**Density, mean nearest-neighbour distance and density of states near the Fermi level for a set of crystals that contain platinum**

Each row of the table is one of 11 crystals that contain platinum, and the columns give its density, mean nearest-neighbour distance and density of states near the Fermi level. The numbers were calculated in VASP 6.6.1 with PBEsol.

| crystal | structure | density (g/cm³) | mean nearest-neighbour distance (Å) | DOS within 0.2 eV of the Fermi level (states/eV per atom) |
|---|---|---|---|---|
| PtRuW6 | P4/mmm | 18.9 | 2.7825 | 0.92 |
| GdPt3 | Cu3Au type | 18.2 | 2.8852 | 0.67 |
| LuZrPt4 | F-43m | 16.7 | 2.7941 | 0.66 |
| PtRh2Mo | Pmm2 | 14.5 | 2.6722 | 1.04 |
| Ni4Pt | C2/m | 12.5 | 2.4553 | 1.57 |
| MnNi2Pt | Cmmm | 12.4 | 2.5703 | 0.91 |
| Co3NiPt | P3m1 | 11.4 | 2.3485 | 0.93 |
| Zn3Pt3Sn2 | R3m | 11.2 | 2.5866 | 0.30 |
| PtGe2 | Pnnm | 10.8 | 2.4989 | 0.35 |
| Pd2PtIrSi4 | Pm | 10.2 | 2.4147 | 0.23 |
| Al4NiCu2Pt | P4/mmm | 7.8 | 2.5463 | 0.23 |

As a rule, the density is higher where the mean nearest-neighbour distance is larger. This is a tendency, not a strict law. Compare Al4NiCu2Pt with Co3NiPt. Although Al4NiCu2Pt has the larger mean nearest-neighbour distance (2.5463 Å, against 2.3485 Å), its density of 7.8 g/cm³ is lower than the 11.4 g/cm³ of Co3NiPt. The largest mean nearest-neighbour distance here is that of GdPt3, 2.8852 Å, and the smallest is that of Co3NiPt, 2.3485 Å.